# Films that contain aluminium, calculated mean nearest-neighbour distance and band gap

For 11 films that contain aluminium, VASP 6.6.1 calculations at the PBEsol level give the mean nearest-neighbour distance and band gap shown below.

```
crystal              crystal structure                    film  mean nearest-neighbour distance (Å)  band gap (eV)
Zr2Al(11-20)                  P6_3/mmc                   7.3 Å                                2.834           0.00
Al4CdPt(11-20)                    R-3m                   4.3 Å                                2.527           0.00
TiAlCoCu(110)                     P4mm                   9.9 Å                                2.437           0.00
Al3Ag(001)                        C2/m                   9.6 Å                                2.719           0.00
AlGa2As2N(100)                   I-4m2                   5.6 Å                                2.194           0.00
AlGaInN3(100)                     P2_1                   4.9 Å                                1.906           0.81
InAlN2(11-20)                      R3m                   9.9 Å                                1.919           0.91
AlIn2P2N(11-20)                   P3m1                   7.7 Å                                2.232           0.92
Al2Ga5In3N10(11-20)                  –  8 Å, Al at the surface                                1.914           1.00
AlInO3(11-20)                      R3m                   9.7 Å                                1.897           1.35
AlGaO3(11-20)                      R3c                   4.9 Å                                1.834           2.05
```

The 5 entries that contain indium average 1.00 eV in band gap, against 0.34 eV for all other entries. A larger band gap tends to go with a smaller mean nearest-neighbour distance. Against this tendency, the band gap of AlIn2P2N(11-20) exceeds that of AlGaInN3(100) (0.92 eV against 0.81 eV), while its mean nearest-neighbour distance is larger: 2.232 Å against 1.906 Å.